The table covers 13 crystals of the Cu3Au type. Its columns give the volume per atom and maximum zone-centre phonon frequency without LO shift, computed with PET-OMat-S in UPET 0.3.1.

```
crystal,volume per atom (Å³),"max. phonon at Γ, no LO shift (cm⁻¹)"
La3Ga,30.1,98
CaBi3,31.2,127
CaPb3,30.6,142
ZrCd3,21.7,157
LuPt3,16.9,159
VPt3,15.0,174
PdPt3,15.5,195
Ni3Sb,12.9,243
Fe3Sn,13.7,253
TiNi3,11.7,271
Nb3Si,17.1,272
Ti3Rh,16.0,292
Fe3Si,11.4,340
```

The largest volume per atom belongs to CaBi3, with 31.2 Å³. The smallest volume per atom belongs to Fe3Si, with 11.4 Å³. On the whole, a crystal with a higher maximum zone-centre phonon frequency without LO shift has a smaller volume per atom. This is a tendency, not a law. Nb3Si and VPt3 break the pattern. With 272 cm⁻¹ against 174 cm⁻¹, Nb3Si has the higher maximum zone-centre phonon frequency without LO shift. Its volume per atom of 17.1 Å³ is larger than the 15.0 Å³ of VPt3.